**Defect formation energy and maximum shift of a host atom of point defects in crystals that contain lead**

For 14 point defects in crystals that contain lead, defect formation energy and maximum shift of a host atom were calculated with MACE-MPA-0+D3(BJ) in MACE 0.3.16 and are tabulated below.

| crystal | crystal structure | defect | defect formation energy (eV) | max. shift of a host atom (Å) |
|---|---|---|---|---|
| SnPbO3 | Cmcm | Sn vacancy, cell of 29 atoms | 7.38 | 1.436 |
| Cs2PbO3 | Cmcm | Cs interstitial, cell of 37 atoms | 0.87 | 1.125 |
| TiSnPb2O6 | Amm2 | O vacancy (site 5 of 5), cell of 29 atoms | 3.10 | 0.693 |
| La2SnPbO6 | R-3 | La vacancy, cell of 29 atoms | 8.75 | 0.632 |
| Zn3Cd2PbSe6 | Cm | Cd vacancy (site 2 of 2), cell of 35 atoms | 1.71 | 0.556 |
| ZrTiPb2O6 | P4mm | Li interstitial, cell of 31 atoms | −0.50 | 0.545 |
| ZrTi2Pb3O9 | Pmm2 | Pb vacancy (site 1 of 2), cell of 29 atoms | 3.94 | 0.518 |
| ScNbPb2O6 | Amm2 | O vacancy (next to 2 Sc), cell of 29 atoms | 4.61 | 0.447 |
| PbGeO3 | cubic perovskite | Ge vacancy, cell of 39 atoms | 5.05 | 0.440 |
| BaCa2PbO | P4/mmm | Ba vacancy, cell of 29 atoms | 2.02 | 0.279 |
| ZrHfPb2O6 | R3m | Pb vacancy (site 2 of 2), cell of 29 atoms | 3.99 | 0.183 |
| PbTiO3 | P4mm | Ti-on-Pb antisite, cell of 30 atoms | −1.71 | 0.158 |
| TaAlPb2O6 | Pmm2 | O vacancy (site 4 of 5), cell of 39 atoms | 5.47 | 0.115 |
| Ba2ZrPbO6 | Fm-3m | Pb-on-Ba antisite, cell of 40 atoms | 4.38 | 0.024 |

Sorting by defect formation energy reveals no consistent pattern in the maximum shift of a host atom.